# Results for crystals of four elements: transverse speed of sound, mean nearest-neighbour distance and minimum direct gap

For 8 crystals of four elements, the transverse speed of sound, mean nearest-neighbour distance and minimum direct gap were calculated with PBE+D3(BJ), using the unnamed code. The results are given in the table below.

```
crystal    structure  transverse speed of sound (km/s)  mean nearest-neighbour distance (Å)  minimum direct gap (eV)
SrHgPBr         Pmm2                             1.513                                 2.76                    0.927
ScInCS          P3m1                             2.259                                 2.21                    1.119
Li3AgAuH5       Imm2                             1.698                                 1.83                    1.228
Al2PBrCl2       P2/m                             1.721                                 2.26                    1.925
Ba2ScNbO6      Fm-3m                             3.973                                 2.20                    2.777
Ba2NbAlO6      Fm-3m                             3.956                                 2.15                    3.073
Ba2LaNbO6       C2/m                             2.624                                 2.18                    3.284
Mg2SiSnO6         R3                             4.460                                 1.89                    3.638
```

Of all crystals listed, Mg2SiSnO6 has the highest transverse speed of sound (4.460 km/s), while SrHgPBr has the lowest (1.513 km/s). In most cases, the crystals with a larger minimum direct gap are also those with a higher transverse speed of sound. An exception is found in Ba2LaNbO6 and Ba2ScNbO6: although the minimum direct gap of Ba2LaNbO6 is larger (3.284 eV against 2.777 eV), its transverse speed of sound is lower than that of Ba2ScNbO6 (2.624 km/s against 3.973 km/s). Among the crystals listed, 4 contain oxygen. Their mean transverse speed of sound is 3.753 km/s, compared with 1.798 km/s for the rest.